**Calculated values of electron affinity, minimum direct gap and ionisation energy for films with (11-20) faces**

Listed below are 9 films with (11-20) faces. For each, the electron affinity, minimum direct gap and ionisation energy were obtained by calculation with PW91 in GPAW. Structural relaxation preceded the calculations and was carried out with r2SCAN.

```
crystal	crystal structure	film	electron affinity (eV)	minimum direct gap (eV)	ionisation energy (eV)
Mg2SeS(11-20)	–	8 Å, S at the surface	3.45	3.0	6.48
MgSe(11-20)	–	8 Å, Se at the surface	3.54	2.9	6.41
Zn2BeSeS2(11-20)	P3m1	7.5 Å	3.33	2.6	5.98
MgO(11-20)	wurtzite	16.5 Å	2.39	3.3	5.66
ZnSiN2(11-20)	P3m1	6.1 Å	4.06	1.3	5.38
AlInSbP(11-20)	R3m	4.3 Å	3.48	1.9	5.22
B3SbAs2(11-20)	P3m1	7.0 Å	4.70	0.7	5.08
InSb(11-20)	wurtzite	9.4 Å	3.58	1.1	4.67
HfSiC2(11-20)	P3m1	8.4 Å	2.62	1.3	3.84
```

The electron affinity ranges from 2.39 eV for MgO(11-20) to 4.70 eV for B3SbAs2(11-20). The minimum direct gap and the electron affinity tend to move in opposite directions across the table. Of MgSe(11-20) and HfSiC2(11-20), it is MgSe(11-20) that has the larger minimum direct gap (2.9 eV, against 1.3 eV for HfSiC2(11-20)). Its electron affinity, however, is larger: 3.54 eV against 2.62 eV. The 3 crystals that contain antimony have a mean electron affinity of 3.92 eV. For the remaining crystals the mean is 3.23 eV.